## Computed maximum shift of a host atom and outward shift of the neighbours for a set of point defects in crystals that contain silicon

For 13 point defects in crystals that contain silicon, the maximum shift of a host atom and outward shift of the neighbours were calculated with Tersoff in LAMMPS. The results follow.

| crystal | crystal structure | defect | max. shift of a host atom (Å) | mean outward shift of neighbours (Å) |
|---|---|---|---|---|
| Si5Ge3 | Cmm2 | Si vacancy (site 3 of 3), cell of 31 atoms | 0.24 | 0.18 |
| Si7Ge | C2/m | Ge-on-Si antisite (site 1 of 7), cell of 32 atoms | 0.04 | 0.03 |
| Si13Ge3 | R3m | Si vacancy (site 3 of 5), cell of 31 atoms | 0.83 | 0.19 |
| Si3C | P3m1 | C vacancy (site 1 of 2), cell of 31 atoms | 0.50 | 0.17 |
| SiGe7 | Amm2 | Ge vacancy (site 1 of 5), cell of 31 atoms | 0.18 | 0.15 |
| SiGe13 | R3m | Ge vacancy (site 4 of 13), cell of 41 atoms | 0.18 | 0.13 |
| SiGe2 | C2/m | Ge vacancy (site 3 of 4), cell of 35 atoms | 2.52 | −0.63 |
| SiC | R3m | Si vacancy (site 1 of 5), cell of 39 atoms | 0.38 | 0.33 |
| Si5C3 | P-43m | Si-on-C antisite, cell of 32 atoms | 0.30 | 0.30 |
| Si3Ge | P3m1 | Si-on-Ge antisite, cell of 36 atoms | 0.04 | −0.03 |
| SiGe3 | P3m1 | Ge vacancy (site 2 of 9), cell of 47 atoms | 0.25 | 0.11 |
| SiO2 | C222_1 | O vacancy (site 2 of 3), cell of 35 atoms | 0.90 | −0.44 |
| SiGe | P3m1 | Si vacancy (site 1 of 6), cell of 47 atoms | 0.15 | 0.12 |

At the two ends of the range in outward shift of the neighbours stand the Si vacancy in SiC, with 0.33 Å, and the Ge vacancy in SiGe2, with −0.63 Å. No clear relation between outward shift of the neighbours and maximum shift of a host atom is apparent in this table. Crystals that contain carbon, 3 in number, show a mean outward shift of the neighbours of 0.27 Å, while the others show −0.02 Å.